### Calculated mean nearest-neighbour distance and minimum direct gap of crystals that contain molybdenum

The table lists the mean nearest-neighbour distance and minimum direct gap of 13 crystals that contain molybdenum, which we calculate with LDA in SIESTA.

```
crystal	mean nearest-neighbour distance (Å)	minimum direct gap (eV)
Mo2Te3Se (Imm2)	2.6568	0.90
MoTeSe (P6_3mc)	2.5986	1.28
WMoSe4 (P-6m2)	2.5314	1.39
WMo3Se8 (Pmm2)	2.5238	1.06
Mo2Se3S (P-6m2)	2.4938	0.80
MoSeS (P3m1)	2.4482	1.26
MoSeS (P6_3mc)	2.4373	1.63
W2MoSe3S3 (Cm)	2.4325	1.36
W3MoS8 (Pmm2)	2.3923	1.42
CaMoPb2O6 (Fm-3m)	2.1283	1.66
Ba2CaMoO6 (I4/m)	2.1115	2.20
CaMoO4 (I4_1/a)	1.8809	3.17
MoN2 (P6_3/mmc)	1.6150	1.37
```

The mean nearest-neighbour distance spans from 1.6150 Å for MoN2 to 2.6568 Å for Mo2Te3Se. In most cases a larger mean nearest-neighbour distance comes with a smaller minimum direct gap. MoTeSe departs from this tendency. Its mean nearest-neighbour distance is larger than that of Mo2Se3S (2.5986 Å against 2.4938 Å), but its minimum direct gap is larger (1.28 eV against 0.80 eV). A further exception appears for WMoSe4 and MoSeS (P3m1). Although WMoSe4 has the larger mean nearest-neighbour distance, with 2.5314 Å against 2.4482 Å for MoSeS (P3m1), the calculation gives WMoSe4 a minimum direct gap of 1.39 eV, which is larger than the 1.26 eV of MoSeS (P3m1).